For this report I calculated the minimum direct gaps of 8 crystals of two elements, using PBE+D3(BJ) in SIESTA, and the results are gathered in the table below. Prior to the calculations reported here, each structure was relaxed with PBEsol. The mean atomic mass in the table is not a calculated result, as it follows directly from the chemical formula.

```
crystal  structure  mean atomic mass (u)  minimum direct gap (eV)
ZnTe      wurtzite                 96.49                      1.6
CdSe      wurtzite                 95.69                      0.9
GaN           R-3m                 41.87                      1.3
AlP       wurtzite                 28.98                      2.4
SiC            R3m                 20.05                      3.0
Si3N4        Fd-3m                 20.04                      3.4
SiO2      I4_1/amd                 20.03                      6.7
SiO2      P4_32_12                 20.03                      6.1
```

Of the crystals in the table, SiO2 (I4_1/amd) has the largest minimum direct gap (6.7 eV) and CdSe has the smallest minimum direct gap (0.9 eV). There is a general tendency for the mean atomic mass to be lower where the minimum direct gap is larger.

One exception concerns ZnTe and CdSe. The minimum direct gap is larger for ZnTe (1.6 eV) than for CdSe (0.9 eV), while the mean atomic mass of ZnTe, at 96.49 u, is higher than that of CdSe, at 95.69 u. For the 4 crystals that contain silicon, the average minimum direct gap comes to 4.8 eV, against 1.6 eV for the remaining crystals.